Longitudinal speed of sound and lattice parameter a calculated for crystals of the Cu3Au type

The table gives the longitudinal speed of sound and lattice parameter a calculated for 16 crystals of the Cu3Au type. The calculations were performed with the chgnet package at the CHGNet 0.3.0 level.

```
crystal	longitudinal speed of sound (km/s)	a (Å)
Ni3Ge	5.010	3.5685
FeNi3	4.416	3.5223
ZnAg3	3.422	4.0979
AlPt3	3.766	3.9249
MgPd3	4.152	3.9743
Mg3Al	5.336	4.3691
Cd3Pd	3.224	4.2562
Ni3Si	5.917	3.4964
Mg3Cd	3.590	4.4505
GaNi3	4.986	3.5738
InPt3	3.468	4.0507
NbCo3	5.647	3.6524
NbRh3	5.213	3.9087
Ag3Hg	2.619	4.2412
GaPt3	3.601	3.9463
LaIn3	2.610	4.7941
```

The longitudinal speed of sound ranges from 2.610 km/s for LaIn3 to 5.917 km/s for Ni3Si. A tendency for the lattice parameter a to be smaller in crystals whose longitudinal speed of sound is higher can be seen in the table. This tendency does not hold for Mg3Al and AlPt3. Although Mg3Al has the higher longitudinal speed of sound of the two (5.336 km/s against 3.766 km/s), its lattice parameter a, 4.3691 Å, is larger than that of AlPt3, 3.9249 Å. A further exception is found for Mg3Cd and Ag3Hg. Although the longitudinal speed of sound of Mg3Cd is higher (3.590 km/s against 2.619 km/s), its lattice parameter a is larger (4.4505 Å against 4.2412 Å). The series AlPt3 3.766 km/s, GaPt3 3.601 km/s, InPt3 3.468 km/s differs by a single element taken from successive rows of one group, and the longitudinal speed of sound falls at every step. The 4 crystals that contain nickel have a mean longitudinal speed of sound of 5.082 km/s, compared with 3.887 km/s for the others.